## Computed density of states near the Fermi level and change in volume per atom of point defects in crystals that contain lithium

We calculated the density of states near the Fermi level and change in volume per atom of 7 point defects in crystals that contain lithium with PBEsol, using GPAW, and the results are collected in the table.

```json
[
  {"crystal": "Li2Si", "crystal structure": "R-3m", "defect": "Cd-doped, cell of 24 atoms", "DOS within 0.4 eV of the Fermi level (states/eV per atom)": 0.197, "change in volume (%)": -0.033},
  {"crystal": "LiGaTe2", "crystal structure": "R3m", "defect": "Ti-doped, cell of 28 atoms", "DOS within 0.4 eV of the Fermi level (states/eV per atom)": 0.175, "change in volume (%)": 0.338},
  {"crystal": "LiTlGe", "crystal structure": "P6_3mc", "defect": "12.5% Sn", "DOS within 0.4 eV of the Fermi level (states/eV per atom)": 0.251, "change in volume (%)": 0.489},
  {"crystal": "Li2Ga", "crystal structure": "Cmcm", "defect": "Hg-doped, cell of 36 atoms", "DOS within 0.4 eV of the Fermi level (states/eV per atom)": 0.263, "change in volume (%)": 1.082},
  {"crystal": "Li3Zn", "crystal structure": "Fm-3m", "defect": "Sn-doped, cell of 32 atoms", "DOS within 0.4 eV of the Fermi level (states/eV per atom)": 0.406, "change in volume (%)": 1.150},
  {"crystal": "Li5AlAgSn", "crystal structure": "R3m", "defect": "Pb-doped, cell of 32 atoms", "DOS within 0.4 eV of the Fermi level (states/eV per atom)": 0.310, "change in volume (%)": 2.909},
  {"crystal": "Li2ZrRh4Bi", "crystal structure": "R-3m", "defect": "25% Ag", "DOS within 0.4 eV of the Fermi level (states/eV per atom)": 0.418, "change in volume (%)": 5.508}
]
```

If we compare the density of states near the Fermi level with the change in volume per atom, we find that the two rise together for the most part. The tendency does not always hold. For Cd-doped Li2Si the density of states near the Fermi level is 0.197 states/eV per atom, for Ti-doped LiGaTe2 it is 0.175 states/eV per atom. The change in volume per atom of Cd-doped Li2Si is -0.033 %, which is smaller than the 0.338 % of Ti-doped LiGaTe2. Of all the crystals listed, Li2ZrRh4Bi with 25% Ag has the highest density of states near the Fermi level (0.418 states/eV per atom) and Ti-doped LiGaTe2 the lowest (0.175 states/eV per atom).